# Summary of elastic constant C13, volume per atom and elastic constant C11 for crystals of space group I4/mmm that contain carbon

We calculated the elastic constant C13, volume per atom and elastic constant C11 of 10 crystals of space group I4/mmm that contain carbon with PBE, using VASP, and the results are given below.

```
crystal   C13 (GPa)  volume per atom (Å³)  C11 (GPa)
Ta2NbC3      118.60                 11.24      589.0
HfTa2C3      120.93                 11.61      557.8
Hf2TaC3      111.54                 12.04      531.7
Hf2TiC3      105.61                 11.85      472.6
HfTi2C3      109.45                 11.07      472.3
HfTi2CN2     117.55                 10.66      471.2
Zr3CN2       108.15                 12.46      454.6
Zr5CN4       111.05                 12.33      444.5
Hf3BC2        92.65                 13.01      398.4
SrC2          16.09                 19.35       81.9
```

Where the elastic constant C13 was higher, the volume per atom was usually smaller. This did not hold for HfTa2C3 and HfTi2C3. HfTa2C3 had a higher elastic constant C13 (120.93 GPa, against 109.45 GPa for HfTi2C3), and yet its volume per atom was larger: 11.61 Å³ against 11.07 Å³.

A further exception appeared when Zr5CN4 was compared with Hf2TiC3. Despite the higher elastic constant C13 of Zr5CN4 (111.05 GPa, against 105.61 GPa for Hf2TiC3), the volume per atom of Zr5CN4 came out larger: 12.33 Å³ for Zr5CN4 and 11.85 Å³ for Hf2TiC3. Across the table, the 6 crystals that contain hafnium had a mean volume per atom of 11.71 Å³, and the others one of 13.85 Å³.